Point defects in crystals that contain aluminium: defect formation energy and maximum shift of a host atom

I calculated the defect formation energy and maximum shift of a host atom of 9 point defects in crystals that contain aluminium with PBEsol in VASP, and the table below lists the results.

| crystal | crystal structure | defect | defect formation energy (eV) | max. shift of a host atom (Å) |
|---|---|---|---|---|
| AlInSbAs | R3m | As vacancy (next to 3 Al and 1 In), cell of 31 atoms | 2.92 | 1.2 |
| AlGa2As2P | Imm2 | Al-on-Ga antisite, cell of 30 atoms | -0.26 | 0.0 |
| AlAgTeSe | I2_12_12_1 | Al-on-Te antisite, cell of 32 atoms | 2.93 | 0.2 |
| AlRe2 | I4/mmm | Al vacancy, cell of 26 atoms | 3.27 | 0.1 |
| ScAl3Ga4N8 | Pm | N vacancy (site 1 of 8), cell of 31 atoms | 3.12 | 0.1 |
| Al5As2P3 | R3m | As vacancy (site 2 of 2), cell of 29 atoms | 3.59 | 0.4 |
| Al2Ru | Fddd | Al-on-Ru antisite, cell of 24 atoms | 4.86 | 0.1 |
| Al2B3PN4 | Cm | N vacancy (next to 4 B), cell of 29 atoms | 4.68 | 0.3 |
| Al5Ni2 | C2/m | Al vacancy (next to 8 Al and 5 Ni), cell of 27 atoms | 0.38 | 0.5 |

There is no clear trend linking the maximum shift of a host atom to the defect formation energy across these rows. I treat the defects as neutral and take the pure elements as the reservoir for added or removed atoms.